Calculations with Quantum ESPRESSO 7.5 at the PBEsol level supply the mean nearest-neighbour distance and density of the 14 crystals that contain niobium assembled in the table. Unlike the other entries, the mean atomic mass is taken from the formula rather than from the calculations.

| crystal | structure | mean nearest-neighbour distance (Å) | mean atomic mass (u) | density (g/cm³) |
|---|---|---|---|---|
| NbMoAs2 | P-3m1 | 2.562 | 84.7 | 8.6 |
| TaNb2SbC2S2 | Pmn2_1 | 2.340 | 72.1 | 8.3 |
| Sr4HfTiNb2O12 | I4/mmm | 2.149 | 47.7 | 6.2 |
| ZrNbN2 | Pmmn | 2.213 | 53.0 | 8.0 |
| NbO2F | P4/mmm | 1.953 | 36.0 | 4.0 |
| HfNbN2 | R-3m | 2.211 | 74.9 | 11.4 |
| NbVCN | Pmm2 | 1.984 | 42.5 | 6.2 |
| Li2NbCuO4 | P-6m2 | 1.957 | 29.3 | 4.3 |
| NbGa3 | I4/mmm | 2.666 | 75.5 | 8.1 |
| NbVFe2Sb2 | P-4m2 | 2.512 | 83.2 | 8.4 |
| Li4NbO4 | I4/m | 1.923 | 20.5 | 3.2 |
| TiNb4CN4 | P3m1 | 2.191 | 48.8 | 7.7 |
| NbRu2CN2 | Pm | 1.966 | 55.8 | 8.7 |
| Y2TaNbO8 | P1 | 2.023 | 48.3 | 6.9 |

Li4NbO4 has the smallest mean nearest-neighbour distance in the table, 1.923 Å, whereas that of NbGa3, 2.666 Å, is the largest. In most of these crystals a larger mean nearest-neighbour distance is matched by a higher mean atomic mass, although this holds as a tendency rather than a rule. One pair that goes against it is Sr4HfTiNb2O12 and NbRu2CN2. Although Sr4HfTiNb2O12 has the larger mean nearest-neighbour distance, 2.149 Å compared with 1.966 Å, its mean atomic mass of 47.7 u is lower than the 55.8 u of NbRu2CN2. HfNbN2 and TiNb4CN4 have nearly the same mean nearest-neighbour distance, 2.211 Å and 2.191 Å, but clearly different mean atomic masses, 74.9 u and 48.8 u.